Table of minimum optical phonon frequency and bulk modulus for crystals that contain arsenic

We calculate the minimum optical phonon frequency and bulk modulus of 9 crystals that contain arsenic with PBE, using the unnamed code, and collect the results in the table below. We take the mean atomic mass from the formula, not from the calculations.

\begin{tabular}{lrrr}
\hline
crystal & min. optical phonon at Γ (cm⁻¹) & bulk modulus (GPa) & mean atomic mass (u) \\
\hline
TaNbAsP (Imm2) & 133 & 182 & 94.9 \\
Al2GaAs3 (Imm2) & 83 & 65 & 58.1 \\
In3As2P (Imm2) & 52 & 52 & 87.5 \\
In4As3P (Cmm2) & 49 & 51 & 89.4 \\
GaIn4As5 (I-4m2) & 42 & 50 & 90.4 \\
In4SbAs2P (Pmm2) & 41 & 47 & 95.2 \\
In4SbAs2P (Cm) & 37 & 47 & 95.2 \\
In5Sb4As (Imm2) & 35 & 38 & 113.6 \\
K4ZnBiAs (R3m) & 25 & 13 & 72.2 \\
\hline
\end{tabular}

The table shows a tendency for minimum optical phonon frequency and bulk modulus to rise together. A mean minimum optical phonon frequency of 43 cm⁻¹ holds for the 6 crystals that contain indium, against 80 cm⁻¹ for the remaining ones.